Crystals that contain palladium, calculated minimum direct gaps

Calculations with PBE in GPAW 26.7.0 gave minimum direct gaps for 12 crystals that contain palladium, as tabulated below. Crystal structures were relaxed beforehand with PBEsol. The mean atomic mass needs no calculation. It is fixed by the formula.

```
crystal,minimum direct gap (eV),mean atomic mass (u)
PdPtBr4 (Pc),1.07,103.5
Rb4PdPtC4 (C2/m),1.31,69.1
Cs4NiPdAs4 (C2/m),0.69,99.6
Cs2PdBr4 (P4/mmm),1.39,98.8
PdSeO4 (C2/c),1.50,41.6
FePdAs2Se2 (P2_1),0.54,78.3
Rb2PdBr4 (P4/mmm),1.27,85.3
Cs4NiPdBi4 (C2/m),0.35,153.3
TiPdSi (half-Heusler),1.54,60.8
K2PdBr4 (P4/mmm),1.15,72.0
Ag2PdBr4 (P4/mmm),0.59,91.7
PdPtI4 (Pc),0.70,134.8
```

Minimum direct gap generally runs against mean atomic mass: crystals whose mean atomic mass is higher mostly have a smaller minimum direct gap. PdPtBr4 and FePdAs2Se2 run against this tendency. PdPtBr4 has the higher mean atomic mass, 103.5 u against 78.3 u, yet its minimum direct gap is larger: 1.07 eV against 0.54 eV. Going down the group gives a rising minimum direct gap at every step: K2PdBr4 1.15 eV, Rb2PdBr4 1.27 eV, Cs2PdBr4 1.39 eV.